Here we have 13 sheets that contain molybdenum, and for each one the table lists the density of states near the Fermi level, mean nearest-neighbour distance and work function, which we calculated with PBE in GPAW.

| crystal | DOS within 0.2 eV of the Fermi level (states/eV per atom) | mean nearest-neighbour distance (Å) | work function (eV) |
|---|---|---|---|
| PtMoS4 | 0.790 | 2.41 | 5.3 |
| ZrTaMoTe6 | 0.598 | 2.79 | 4.6 |
| TiMoSe2S2 | 0.554 | 2.47 | 5.2 |
| HfMoSe4 | 0.532 | 2.59 | 5.7 |
| ZrTaMoS6 | 0.532 | 2.48 | 5.5 |
| ZrTaMoSe6 | 0.512 | 2.61 | 5.0 |
| ReWMo2S8 | 0.376 | 2.40 | 4.3 |
| MoSnSe4 | 0.356 | 2.59 | 5.3 |
| CrMoGe2S6 | 0.353 | 2.32 | 5.2 |
| NbWMoS6 | 0.351 | 2.42 | 5.9 |
| MoTeSe | 0.316 | 2.62 | 4.7 |
| Nb2ReMoS8 | 0.312 | 2.41 | 5.8 |
| WMo3Te8 | 0.199 | 2.74 | 4.5 |

Knowing the work function of a crystal in this table doesn't really tell you much about its density of states near the Fermi level. Take the 3 crystals that contain tungsten. Their mean density of states near the Fermi level is 0.309 states/eV per atom. For the remaining crystals it's 0.485 states/eV per atom.